# Table of mean nearest-neighbour distance and density of states near the Fermi level for films with (100) faces that contain molybdenum

Each of the 9 films with (100) faces that contain molybdenum in the table was calculated with PBE in Quantum ESPRESSO, and the columns give the resulting mean nearest-neighbour distance and density of states near the Fermi level.

| crystal | crystal structure | film | mean nearest-neighbour distance (Å) | DOS within 0.2 eV of the Fermi level (states/eV per atom) |
|---|---|---|---|---|
| Ti2Pt5Mo3(100) | – | 11 Å, Ti at the surface | 2.71 | 1.068 |
| TaMo(100) | – | 10 Å, Ta at the surface | 2.70 | 1.272 |
| PtMo(100) | – | 9 Å, Mo at the surface | 2.67 | 0.954 |
| WMo(100) | Cmmm | 7.9 Å | 2.66 | 1.334 |
| Co2Pt5Mo3(100) | – | 11 Å, Co at the surface | 2.65 | 1.061 |
| WMo4(100) | C2/m | 6.5 Å | 2.61 | 1.075 |
| VWMoSi2Ge(100) | – | 8 Å, V at the surface | 2.60 | 0.778 |
| Mo3B2(100) | P4/mbm | 6.0 Å | 2.10 | 0.501 |
| RuMoN2(100) | Pnnm | 4.9 Å | 2.07 | 0.719 |

As a tendency, the density of states near the Fermi level grows with the mean nearest-neighbour distance across these crystals. Against this tendency, Ti2Pt5Mo3(100) combines a larger mean nearest-neighbour distance than WMo(100) (2.71 Å against 2.66 Å) with a density of states near the Fermi level that is lower (1.068 states/eV per atom against 1.334 states/eV per atom). The tendency also fails for PtMo(100) relative to WMo4(100): despite a larger mean nearest-neighbour distance (2.67 Å against 2.61 Å), PtMo(100) shows a lower density of states near the Fermi level, namely 0.954 states/eV per atom against 1.075 states/eV per atom.